Worked example: elastic constant C11, density of states near the Fermi level and transverse speed of sound for crystals of three elements

This exercise uses calculated data for 10 crystals of three elements. The table gives elastic constant C11, density of states near the Fermi level and transverse speed of sound, obtained with HSE06 in the unnamed plane-wave code.

| crystal | C11 (GPa) | DOS within 0.2 eV of the Fermi level (states/eV per atom) | transverse speed of sound (km/s) |
|---|---|---|---|
| Al3Ni2Ru (P4/mmm) | 307 | 0.2 | 4.042 |
| Lu3MgO (Pm-3m) | 133 | 0.4 | 2.456 |
| Y3Zn2Ag (P4/mmm) | 95 | 0.7 | 2.417 |
| La2CuAg (P4/mmm) | 82 | 0.6 | 1.749 |
| SrPbO3 (cubic perovskite) | 262 | 0.1 | 3.057 |
| AlCu2W (P4/mmm) | 316 | 0.2 | 2.949 |
| BeCu3S4 (P-43m) | 122 | 0.3 | 2.844 |
| Sc3ZnO (Pm-3m) | 217 | 0.4 | 4.415 |
| NbAl5Ni2 (I4/mmm) | 278 | 0.2 | 4.325 |
| La3InO (Pm-3m) | 129 | 0.4 | 2.477 |

Of all the crystals, AlCu2W has the highest elastic constant C11, with 316 GPa. At the other end stands La2CuAg, with 82 GPa. Compare any two crystals in the table. In most cases, the one with the higher elastic constant C11 has the lower density of states near the Fermi level.

An example against the trend is Al3Ni2Ru compared with SrPbO3. With 307 GPa against 262 GPa, Al3Ni2Ru has the higher elastic constant C11. Its density of states near the Fermi level, however, is higher: 0.2 states/eV per atom against 0.1 states/eV per atom. Likewise, Lu3MgO does not follow the tendency when set beside BeCu3S4. Its elastic constant C11 of 133 GPa is higher than the 122 GPa of BeCu3S4. Its density of states near the Fermi level of 0.4 states/eV per atom is nevertheless higher than the 0.3 states/eV per atom of BeCu3S4. Split the table into two groups. The 3 crystals that contain aluminium have a mean elastic constant C11 of 300 GPa. The others have a mean of 149 GPa.